### Calculated shear modulus, elastic constant C13 and elastic constant C33 of crystals that contain oxygen

The table below lists 15 crystals that contain oxygen with their shear modulus, elastic constant C13 and elastic constant C33, all calculated with SevenNet-0 in SevenNet. Keep in mind that these calculations say nothing about whether each crystal can be made. Some of them exist only on paper.

| crystal | structure | shear modulus (GPa) | C13 (GPa) | C33 (GPa) |
|---|---|---|---|---|
| Ta2CO | P-6m2 | 53.11 | 256.4 | 491 |
| YTaSiGeO8 | I-4m2 | 68.12 | 120.2 | 420 |
| Sr2TiCrO6 | P4/mmm | 65.32 | 113.2 | 219 |
| Sc2GaInO6 | R3 | 66.55 | 113.0 | 231 |
| SrGe2PbO6 | P4/mmm | 95.28 | 108.8 | 251 |
| MgHfZnSnO6 | R3 | 73.26 | 106.8 | 231 |
| HfZnO3 | R-3 | 32.78 | 100.4 | 200 |
| HfZn4SiO8 | I-4 | 28.44 | 99.8 | 150 |
| LaScIn2O6 | R3 | 50.84 | 88.1 | 163 |
| Ba3Zr2HfO9 | P4/mmm | 90.72 | 87.1 | 291 |
| ScAlSnPbO6 | R3 | 58.26 | 76.2 | 200 |
| K2NbSbO6 | P4/mmm | 107.21 | 68.8 | 352 |
| Ca2PdCl2O2 | I4/mmm | 16.18 | 37.8 | 70 |
| KAuSeO6 | P312 | 19.53 | 19.8 | 47 |
| Rb2Al2Bi2O7 | P-3m1 | 13.43 | 9.3 | 49 |

There is a tendency for the shear modulus to be higher where the elastic constant C33 is higher. An exception to this is Ta2CO compared with MgHfZnSnO6. Its elastic constant C33 is higher (491 GPa against 231 GPa), and still its shear modulus (53.11 GPa) is lower than that of MgHfZnSnO6 (73.26 GPa). The extremes of the shear modulus are K2NbSbO6 at 107.21 GPa and Rb2Al2Bi2O7 at 13.43 GPa.